# Maximum atomic spin moment, density of states near the Fermi level and degree of spin polarisation near the Fermi level of crystals of space group P-6m2: calculated values

Calculations with PBEsol in VASP gave the maximum atomic spin moment, density of states near the Fermi level and degree of spin polarisation near the Fermi level shown below for 10 crystals of space group P-6m2. Structural relaxation was done separately, with PBE, prior to these calculations.

```
crystal      max. spin moment of an atom (μB)  DOS within 0.2 eV of the Fermi level (states/eV per atom)  degree of spin polarisation (%)
La2Mn2N3Cl3                              4.17                                                      0.217                             19.7
Fe3Mo3Sn2                                2.35                                                      0.549                              7.1
Fe3W3Sn2                                 2.33                                                      0.516                              4.8
GaFe6Sn                                  2.24                                                      0.596                             26.1
Cr3Fe3Sn2                                2.21                                                      0.733                             21.0
V3Fe3Sn2                                 2.02                                                      0.826                             12.8
Co3Cu5                                   1.66                                                      1.239                             74.8
CoBC                                     1.57                                                      1.055                             87.0
Fe2BiP                                   1.16                                                      1.262                             67.8
RuBC                                     0.67                                                      0.827                              3.0
```

Crystals with a larger maximum atomic spin moment mostly have a lower density of states near the Fermi level. Compare Co3Cu5 and RuBC. The maximum atomic spin moment is 1.66 μB for Co3Cu5 and 0.67 μB for RuBC, and the density of states near the Fermi level is 1.239 states/eV per atom for Co3Cu5 and 0.827 states/eV per atom for RuBC. The crystal with the larger maximum atomic spin moment thus has the higher density of states near the Fermi level, against the tendency. The extremes of maximum atomic spin moment are 4.17 μB for La2Mn2N3Cl3 and 0.67 μB for RuBC.